This table gathers calculated electron affinity, band gap, ionisation energy and surface energy for 18 films with (11-20) faces. The calculations were done in Quantum ESPRESSO with PBEsol.

| crystal | crystal structure | film | electron affinity (eV) | band gap (eV) | ionisation energy (eV) | surface energy (J/m²) |
|---|---|---|---|---|---|---|
| AlGaO3(11-20) | R-3 | 4.9 Å | 4.7 | 2.15 | 6.814 | 1.72 |
| ZnSiN2(11-20) | P3m1 | 9.1 Å | 4.1 | 1.11 | 5.185 | 1.14 |
| SrCa4S5(11-20) | R-3m | 8.1 Å | 2.2 | 2.23 | 4.455 | 0.94 |
| Al2Ga3P5(11-20) | R3m | 7.7 Å | 4.4 | 1.16 | 5.526 | 0.92 |
| SiGePbC(11-20) | R3m | 3.8 Å | 4.0 | 0.81 | 4.841 | 0.87 |
| Al4InAs3P2(11-20) | R3m | 6.0 Å | 5.1 | 0.34 | 5.393 | 0.82 |
| AlH3(11-20) | R-3c | 4.4 Å | 3.4 | 2.88 | 6.323 | 0.69 |
| Ga3AsP2(11-20) | P3m1 | 3.9 Å | 3.8 | 1.68 | 5.455 | 0.64 |
| CaPbS2(11-20) | R-3m | 8.1 Å | 2.6 | 1.85 | 4.473 | 0.64 |
| ScAlTeC(11-20) | R3m | 15.2 Å | 4.1 | 0.47 | 4.582 | 0.60 |
| Ga2In2SbAs3(11-20) | R3m | 6.4 Å | 4.6 | 0.23 | 4.880 | 0.57 |
| GaTlAsP(11-20) | R3m | 8.3 Å | 4.2 | 0.83 | 5.033 | 0.53 |
| MgZn2S3(11-20) | R3m | 3.8 Å | 3.2 | 3.25 | 6.455 | 0.44 |
| Ga2SbP(11-20) | P3m1 | 4.1 Å | 3.9 | 1.50 | 5.374 | 0.44 |
| ZnPbS2(11-20) | R3m | 5.8 Å | 3.7 | 1.72 | 5.417 | 0.36 |
| CdSiP2(11-20) | R3m | 7.8 Å | 4.7 | 0.50 | 5.177 | 0.36 |
| LiScTe2(11-20) | R3m | 4.6 Å | 4.0 | 1.67 | 5.638 | 0.11 |
| B2PN(11-20) | P3m1 | 5.8 Å | 4.5 | 0.82 | 5.304 | −0.16 |

The largest electron affinity belongs to Al4InAs3P2(11-20) (5.1 eV). The smallest electron affinity belongs to SrCa4S5(11-20) (2.2 eV). The electron affinity and the band gap mostly move in opposite directions here. Not every pair fits. AlGaO3(11-20) has an electron affinity of 4.7 eV and SiGePbC(11-20) one of 4.0 eV, so the electron affinity of AlGaO3(11-20) is larger, but the band gap of AlGaO3(11-20) is larger: 2.15 eV, compared with 0.81 eV for SiGePbC(11-20). If we split the table, the 4 crystals that contain sulfur come to a mean electron affinity of 2.9 eV, compared with 4.2 eV for the others.